The maximum gap near the Fermi level and maximum atomic spin moment shown here for 17 point defects in crystals that contain silicon come from LDA calculations run in GPAW. These calculations start from structures that were relaxed with PBEsol beforehand.

| crystal | crystal structure | defect | max. gap near the Fermi level (eV) | max. spin moment of an atom (μB) |
|---|---|---|---|---|
| Si2GeO6 | C2 | 16.7% N | 3.3 | 0.29 |
| Si3Ge3N8 | R3 | Ga-doped, cell of 28 atoms | 2.6 | 0.05 |
| SiGe5N8 | Pm | Ge vacancy (site 2 of 5), cell of 27 atoms | 1.8 | 0.37 |
| HfSi5N8 | I-4 | N interstitial, cell of 29 atoms | 1.9 | 0.14 |
| SiGeN2O | Cm | Ge vacancy, cell of 29 atoms | 2.8 | 0.40 |
| Si2CO6 | C2 | 25% B | 6.0 | 0.12 |
| SiGeO4 | Pmn2_1 | 12.5% N | 1.6 | 0.30 |
| Si3GeO8 | P-4 | N-doped, cell of 24 atoms | 3.8 | 0.29 |
| LaLuSi2O7 | C2 | 25% Al | 4.5 | 0.13 |
| MgSiN2 | I-42d | 25% Al | 3.3 | 0.08 |
| SiO2 | P3_221 | 5.56% N | 4.2 | 0.28 |
| Si3N4 | I-43d | C-doped, cell of 28 atoms | 2.5 | 0.22 |
| Si3Ge2SnN8 | C2 | In-doped, cell of 28 atoms | 1.9 | 0.08 |
| Si5GeN8 | Pm | 12.5% C | 2.8 | 0.21 |
| SiC | wurtzite | Si vacancy, cell of 47 atoms | 1.5 | 0.15 |
| MgZnSiO4 | I2_12_12_1 | Zn vacancy, cell of 27 atoms | 3.6 | 0.17 |
| Si2N2O | Cmc2_1 | N vacancy, cell of 29 atoms | 1.9 | 0.17 |

The Ge vacancy in SiGeN2O comes out on top for maximum atomic spin moment with 0.40 μB, while Ga-doped Si3Ge3N8 sits at the bottom with 0.05 μB. For this set, the maximum atomic spin moment and the maximum gap near the Fermi level look largely unrelated.